**Table of maximum atomic spin moment, volume per atom and formation energy for crystals that contain lutetium**

The table holds maximum atomic spin moment, volume per atom and formation energy for 12 crystals that contain lutetium. The values come from PBE+U calculations run in VASP. No calculation lies behind the mean atomic mass. The formula fixes it.

| crystal | structure | max. spin moment of an atom (μB) | volume per atom (Å³) | mean atomic mass (u) | formation energy (eV/atom) |
|---|---|---|---|---|---|
| Lu3CoO6 | Cmc2_1 | 2.98 | 12.53 | 68.0 | -3.384 |
| Sr3LuFeO6 | R-3c | 4.23 | 14.46 | 53.6 | -3.043 |
| LaLuCr2O6 | Pmc2_1 | 2.88 | 11.65 | 51.4 | -3.203 |
| SrLuNi2O5 | Pmma | 1.59 | 12.14 | 51.1 | -2.340 |
| Lu3Mn2O7 | I4/mmm | 4.19 | 12.13 | 62.2 | -2.864 |
| K3LuMn2O7 | P6_3/mmc | 3.13 | 17.66 | 39.5 | -2.211 |
| Lu4Mn3O12 | I4/mmm | 3.03 | 11.48 | 55.6 | -2.824 |
| Lu3NiO6 | Cmc2_1 | 2.04 | 12.48 | 68.0 | -3.278 |
| Lu2Mn3Sb3O14 | C2/m | 4.67 | 12.25 | 50.2 | -2.457 |
| BaLuNi2O5 | P4/mmm | 1.61 | 12.52 | 56.6 | -2.342 |
| Lu2MnPtO6 | P2_1/c | 4.52 | 11.81 | 69.6 | -2.749 |
| LuVO3 | Pnma | 1.82 | 11.22 | 54.8 | -3.327 |

Of all entries, Lu2Mn3Sb3O14 has the largest maximum atomic spin moment, at 4.67 μB, and SrLuNi2O5 the smallest, at 1.59 μB. Here volume per atom and maximum atomic spin moment vary without a clear connection.

Averaged over the 3 crystals that contain nickel, the maximum atomic spin moment is 1.75 μB. For the remaining crystals it is 3.49 μB. Nearly equal volume per atom does not mean nearly equal maximum atomic spin moment. For LaLuCr2O6 and Lu2MnPtO6 the volume per atom is 11.65 Å³ and 11.81 Å³, the maximum atomic spin moment 2.88 μB and 4.52 μB.